# Transverse speed of sound, shear modulus and maximum zone-centre phonon frequency without LO shift of crystals of two elements: calculated values

The table lists the transverse speed of sound, shear modulus and maximum zone-centre phonon frequency without LO shift of 9 crystals of two elements, calculated with MACE-MPA-0 in MACE 0.3.16.

| crystal | structure | transverse speed of sound (km/s) | shear modulus (GPa) | max. phonon at Γ, no LO shift (cm⁻¹) |
|---|---|---|---|---|
| TiO2 | P3_221 | 2.66 | 15.9 | 922 |
| Ge7C | Cm | 2.49 | 33.0 | 459 |
| Co5Pd2 | C2/m | 2.86 | 79.5 | 240 |
| Ni3Pd2 | C2/m | 2.50 | 62.9 | 236 |
| GaRu2 | P6_3/mmc | 1.95 | 40.8 | 235 |
| Cu3Ir | Cmmm | 2.19 | 60.1 | 232 |
| ZrZn2 | cubic Laves | 2.63 | 50.9 | 190 |
| Hf3Pt | Pm-3n | 1.23 | 23.3 | 134 |
| ThAu | Cmcm | 1.06 | 15.2 | 101 |

- Most crystals with a higher transverse speed of sound also show a higher maximum zone-centre phonon frequency without LO shift.
- ZrZn2 departs from the tendency relative to Ge7C: a higher transverse speed of sound (2.63 km/s against 2.49 km/s) with a lower maximum zone-centre phonon frequency without LO shift (190 cm⁻¹ against 459 cm⁻¹).
- TiO2 and ZrZn2 have nearly the same transverse speed of sound (2.66 km/s and 2.63 km/s) but clearly different maximum zone-centre phonon frequencies without LO shift (922 cm⁻¹ and 190 cm⁻¹).